## Crystals of space group Pmma that contain molybdenum and their calculated maximum zone-centre phonon frequency without LO shift and lattice parameter b

For 6 crystals of space group Pmma that contain molybdenum, the maximum zone-centre phonon frequency without LO shift and lattice parameter b given below were obtained from HSE06 calculations performed with the unnamed plane-wave code. The values of the mean atomic mass derive from the formula of each crystal, not from the calculations.

```
crystal  max. phonon at Γ, no LO shift (cm⁻¹)   b (Å)  mean atomic mass (u)
CoMo                                      264  2.5846                    77
NiMo                                      253  2.5861                    77
PtMo                                      230  2.7122                   146
IrMo                                      226  2.7404                   144
RuMo                                      206  2.8085                    99
TaMoN2                                    673  2.9239                    76
```

Among the crystals considered, TaMoN2 has the largest lattice parameter b (2.9239 Å) and CoMo the smallest (2.5846 Å). A comparison of the maximum zone-centre phonon frequency without LO shift with the lattice parameter b reveals no clear trend for the crystals listed.